**Density, maximum zone-centre phonon frequency without LO shift and lattice parameter a of crystals of space group P6/mmm that contain gold**

Calculated density, maximum zone-centre phonon frequency without LO shift and lattice parameter a are tabulated for 6 crystals of space group P6/mmm that contain gold. Calculations were done with PET-OMAD-S in UPET. No calculation was needed for the mean atomic mass, which follows directly from the formula.

```
crystal   density (g/cm³)  max. phonon at Γ, no LO shift (cm⁻¹)  a (Å)  mean atomic mass (u)
NbAu2              16.054                                177.12   4.62                162.28
KYAu10             14.434                                209.83   5.52                174.81
InAu               11.604                                167.70   5.77                155.89
SrGa2Au3           11.326                                188.78   5.83                136.33
Ga2AuBi3           10.714                                145.76   5.44                160.56
AuC6                5.109                               1571.06   4.26                 38.43
```

The density ranges from 5.109 g/cm³ for AuC6 to 16.054 g/cm³ for NbAu2. A higher mean atomic mass mostly goes with a higher density here. Against this trend, the density of KYAu10 (14.434 g/cm³) is lower than that of NbAu2 (16.054 g/cm³), even though the mean atomic mass of KYAu10 (174.81 u) is higher than that of NbAu2 (162.28 u). The density of KYAu10 is below that of NbAu2 in spite of heavier atoms. This follows from the larger volume per atom of KYAu10, 20.1 Å³ against 16.8 Å³, since density equals mean atomic mass divided by volume per atom. For NbAu2 and Ga2AuBi3, the mean atomic mass is nearly identical (162.28 u, 160.56 u), while the density is clearly different (16.054 g/cm³, 10.714 g/cm³).